### Calculated lattice parameter a and density of crystals of space group P6/mmm

The table below lists the lattice parameter a and density of 10 crystals of space group P6/mmm, as calculated with PBE+D3(BJ) in CP2K.

```
crystal  a (Å)  density (g/cm³)
CaSi2     4.02              2.7
SrSi2     4.07              3.7
BaSi2     4.09              4.4
LiCu2     4.16              6.1
LiZn2     4.33              5.3
Na3N      4.39              1.8
LiAg2     4.64              7.2
LiAu2     4.65             13.0
Ag2Pb     4.85             10.9
LiCd2     4.85              6.4
```

The density ranges from 1.8 g/cm³ for Na3N to 13.0 g/cm³ for LiAu2. A higher density is usually accompanied by a larger lattice parameter a in this table.

Not every pair follows the trend. BaSi2, whose density is higher than that of Na3N (4.4 g/cm³ versus 1.8 g/cm³), has a lattice parameter a of 4.09 Å, which is smaller than the 4.39 Å found for Na3N. The sequence CaSi2 2.7 g/cm³, SrSi2 3.7 g/cm³, BaSi2 4.4 g/cm³ shows the density growing with each step down the group.